Calculated defect formation energy and gap between filled and empty levels of point defects in crystals that contain zirconium

We consider 7 point defects in crystals that contain zirconium. For each of them, defect formation energy and gap between filled and empty levels were calculated with PBEsol, using VASP.

| crystal | crystal structure | defect | defect formation energy (eV) | gap between filled and empty levels (eV) |
|---|---|---|---|---|
| ZrTiPb2O6 | Cm | O vacancy (next to 2 Zr), cell of 29 atoms | 5.2 | 0.743 |
| Sr2Zr7O16 | R-3 | O vacancy (site 1 of 4), cell of 24 atoms | 6.7 | 0.563 |
| ZrTi2Pb3O9 | Pm | Zr-on-Ti antisite (5-fold site), cell of 30 atoms | -0.6 | 2.218 |
| ZrHfSi2O8 | I-4 | O vacancy (site 1 of 2), cell of 23 atoms | 5.8 | 2.297 |
| Zr3HfO8 | P-42m | Hf-on-Zr antisite (site 2 of 2), cell of 24 atoms | -0.3 | 4.138 |
| ZrO2 | I4_1/amd | Zr vacancy, cell of 29 atoms | 17.9 | 0.323 |
| Zr3TiO8 | I-42m | Ti-on-Zr antisite (8-fold site), cell of 24 atoms | 2.3 | 2.386 |

Next we compare the gap between filled and empty levels with the defect formation energy. Crystals with a larger gap between filled and empty levels mostly have a lower defect formation energy. An exception to the trend: the Ti-on-Zr antisite in Zr3TiO8 has a larger gap between filled and empty levels than the Zr-on-Ti antisite in ZrTi2Pb3O9 (2.386 eV against 2.218 eV), but a higher defect formation energy (2.3 eV against -0.6 eV). The defect formation energy ranges from -0.6 eV for the Zr-on-Ti antisite in ZrTi2Pb3O9 to 17.9 eV for the Zr vacancy in ZrO2. So the Zr vacancy in ZrO2 has the highest value, and the Zr-on-Ti antisite in ZrTi2Pb3O9 has the lowest. Every defect in this exercise is neutral. The defect energies are taken relative to the pure elements.